Point defects in crystals that contain selenium compared by maximum shift of a host atom, density of states near the Fermi level, outward shift of the neighbours and defect formation energy

For 8 point defects in crystals that contain selenium we calculated the maximum shift of a host atom, density of states near the Fermi level, outward shift of the neighbours and defect formation energy with r2SCAN+rVV10, running the unnamed code, and the results are summarised below.

| crystal | crystal structure | defect | max. shift of a host atom (Å) | DOS within 0.4 eV of the Fermi level (states/eV per atom) | mean outward shift of neighbours (Å) | defect formation energy (eV) |
|---|---|---|---|---|---|---|
| NbW3Se8 | P-6m2 | W-on-Se antisite (site 2 of 4), cell of 36 atoms | 0.201 | 0.31 | −0.20 | 5.9 |
| W2Mo2Te7Se | Pm | Te vacancy (site 5 of 7), cell of 23 atoms | 0.122 | 0.34 | −0.04 | 2.9 |
| TiMoSe2S2 | P3m1 | Mo-on-Ti antisite, cell of 24 atoms | 0.036 | 0.32 | −0.01 | 1.9 |
| TaWSe2S2 | P3m1 | Ta vacancy, cell of 23 atoms | 0.158 | 0.24 | 0.04 | 4.6 |
| ZrMoSe4 | P-6m2 | Zr-on-Mo antisite, cell of 24 atoms | 0.091 | 0.39 | 0.09 | −1.7 |
| PdSe2 | Pa-3 | Se-on-Pd antisite, cell of 24 atoms | 0.144 | 0.52 | 0.14 | 1.5 |
| MoSnSe2S2 | P3m1 | S-on-Mo antisite (site 1 of 2), cell of 36 atoms | 0.342 | 0.26 | 0.20 | 4.6 |
| TaMoSe4 | Cm | Se vacancy (site 2 of 4), cell of 35 atoms | 0.462 | 0.41 | 0.20 | 3.0 |

Crystals with a higher defect formation energy tend to have a larger maximum shift of a host atom as well. One exception is the W-on-Se antisite in NbW3Se8, whose defect formation energy of 5.9 eV is higher than the 3.0 eV of the Se vacancy in TaMoSe4, whilst its maximum shift of a host atom, 0.201 Å, is smaller than 0.462 Å. The largest maximum shift of a host atom belongs to the Se vacancy in TaMoSe4 (0.462 Å), the smallest maximum shift of a host atom to the Mo-on-Ti antisite in TiMoSe2S2 (0.036 Å). Only neutral defects are considered, and atoms are exchanged with the pure elements.